This table contains Poisson's ratio, mean nearest-neighbour distance, longitudinal speed of sound and Debye temperature of 10 crystals that contain oxygen. The values come from SevenNet-l3i5 calculations run in SevenNet 0.13.0.

```
crystal,Poisson's ratio,mean nearest-neighbour distance (Å),longitudinal speed of sound (km/s),elastic Debye temperature (K)
TiSnPb2O6 (Amm2),0.30,2.04,3.656,263.03
SiGeSnO6 (P1),0.23,1.71,3.835,303.04
Cd2BiSbO6 (R3),0.34,2.12,4.474,300.31
La2AlBiO6 (R-3),0.33,2.08,4.822,332.82
LaYTa2O8 (P2),0.30,2.01,5.196,391.23
Zr3HfZn4O12 (R3),0.31,2.02,6.047,456.92
BaNaZrTaO6 (F-43m),0.29,2.20,6.637,497.53
La2Mn2O7 (Fd-3m),0.32,2.06,6.676,494.21
ScGaSiGeO7 (P1),0.32,1.76,7.036,531.14
Sc2AlGaO6 (P-6m2),0.30,1.96,8.376,669.51
```

The highest Debye temperature in the table belongs to Sc2AlGaO6 (669.51 K), the lowest to TiSnPb2O6 (263.03 K). The data show a tendency for longitudinal speed of sound to increase with Debye temperature: entries with a higher Debye temperature mostly have a higher longitudinal speed of sound. Compared with Cd2BiSbO6, SiGeSnO6 has a higher Debye temperature (303.04 K against 300.31 K) but a lower longitudinal speed of sound (3.835 km/s against 4.474 km/s), contrary to the tendency.